Computed band gap, ionisation energy and electron affinity of sheets that contain sulfur

This table holds the band gap, ionisation energy and electron affinity that I calculated for 6 sheets that contain sulfur. The calculations were done with optB88-vdW in Quantum ESPRESSO. The crystal structures were relaxed beforehand with PBE+D3(BJ).

```
crystal                  form  band gap (eV)  ionisation energy (eV)  electron affinity (eV)
MoS2                 2 layers            1.2                    5.69                     4.5
WMoSe2S2         single layer            1.7                    5.72                     4.0
Sb2S3                3 layers            0.4                    5.77                     5.3
WS2              single layer            1.9                    5.96                     4.0
HfS2             single layer            1.3                    6.58                     5.3
SnS2      parallel, S over Sn            1.2                    6.94                     5.7
```

On the whole, a larger band gap goes with a smaller electron affinity in this table. HfS2 and MoS2 are an exception. HfS2 has the larger band gap (1.3 eV against 1.2 eV). Yet its electron affinity is larger, at 5.3 eV against 4.5 eV. The largest band gap in the table belongs to WS2 (1.9 eV), the smallest to Sb2S3 (0.4 eV).